# The density and volume per atom of crystals of three elements

For 13 crystals of three elements, we calculated the density and volume per atom with SevenNet-0, using SevenNet 0.13.0. The results are collected in the table that follows. One column is different in kind: the mean atomic mass is simply worked out from the formula of each crystal.

```
crystal           structure  mean atomic mass (u)  density (g/cm³)  volume per atom (Å³)
Cd2HgTe3               Imm2                 134.7            6.109                  36.6
Mg2PBr                P-6m2                  39.9            2.679                  24.7
BaPb3O4                I4mm                 102.9            8.002                  21.3
SrZn2P2               P-3m1                  56.1            4.446                  20.9
Cu2TeSe               P-6m2                  83.4            7.399                  18.7
In2Pt8Te             P4/mmm                 174.4           16.438                  17.6
Ta2NbAl9               C2/m                  58.1            6.027                  16.0
Al5Cu3Ag2              C2/m                  54.1            5.759                  15.6
AlAg3O3                 R32                  56.9            6.210                  15.2
HfSnO3     cubic perovskite                  69.0            8.056                  14.2
Sr2VO4               I4/mmm                  41.5            5.035                  13.7
ZrTi5N6                C2/m                  34.6            5.713                  10.0
VCrB2                  C2/m                  31.1            5.913                   8.7
```

The density ranges from 2.679 g/cm³ for Mg2PBr up to 16.438 g/cm³ for In2Pt8Te. As a rule of thumb, the density follows the mean atomic mass here. A crystal whose mean atomic mass is higher mostly has a density that is higher. The tendency does not hold everywhere. Compared with VCrB2, SrZn2P2 has a higher mean atomic mass (56.1 u against 31.1 u) but a lower density (4.446 g/cm³ against 5.913 g/cm³). Why is SrZn2P2 less dense than VCrB2 despite its heavier atoms? The difference in volume per atom, 20.9 Å³ against 8.7 Å³, accounts for it fully. Likewise, when Cd2HgTe3 is compared with HfSnO3, the mean atomic mass is higher for Cd2HgTe3 (134.7 u, against 69.0 u for HfSnO3), but the density of Cd2HgTe3 is lower than that of HfSnO3, with 6.109 g/cm³ against 8.056 g/cm³. At first it may seem odd that Cd2HgTe3 is less dense than HfSnO3 while having the heavier atoms. The reason is that each atom takes up more room, 36.6 Å³ compared with 14.2 Å³, and that more than offsets the extra mass. Of the crystals in the table, 3 contain tellurium. Their mean density is 9.982 g/cm³, against 5.784 g/cm³ for the others.